All values in this table were calculated with AM05, using SIESTA. It covers the ionisation energy and electron affinity of 10 films that contain phosphorus. The structures were not relaxed in these runs. They had been relaxed earlier with r2SCAN.

| crystal | crystal structure | film | ionisation energy (eV) | electron affinity (eV) |
|---|---|---|---|---|
| Ca2PI(11-20) | R-3m | 4.3 Å | 3.53 | 1.44 |
| BaZn2P2(100) | I4/mmm | 7.9 Å | 3.62 | 3.29 |
| Al2InPN2(11-20) | P3m1 | 6.9 Å | 4.82 | 4.22 |
| RhPSe(001) | P2_13 | 11.6 Å | 4.85 | 4.72 |
| Ga2InP3(10-10) | P6_3mc | 6.8 Å | 4.96 | 3.71 |
| ZnSiAsP(010) | Cc | 11.6 Å | 5.21 | 4.39 |
| Al4GaAsP4(11-20) | R3m | 5.8 Å | 5.27 | 4.91 |
| AlGa4P5(11-20) | R3m | 7.7 Å | 5.30 | 4.05 |
| OsP2(010) | Pnnm | 17.7 Å | 5.33 | 4.72 |
| BP(110) | zinc blende | 16.0 Å | 5.38 | 5.07 |

The largest electron affinity in the table belonged to BP(110), at 5.07 eV, and the smallest to Ca2PI(11-20), at 1.44 eV. Crystals with a larger electron affinity generally had a higher ionisation energy as well. The trend did not hold for RhPSe(001) compared with AlGa4P5(11-20). Although RhPSe(001) had the larger electron affinity (4.72 eV versus 4.05 eV), its ionisation energy (4.85 eV) was lower than that of AlGa4P5(11-20) (5.30 eV). The tendency likewise did not hold for Al2InPN2(11-20) and Ga2InP3(10-10). The electron affinity of Al2InPN2(11-20) was larger at 4.22 eV, compared with 3.71 eV for Ga2InP3(10-10), while its ionisation energy was lower, at 4.82 eV compared with 4.96 eV.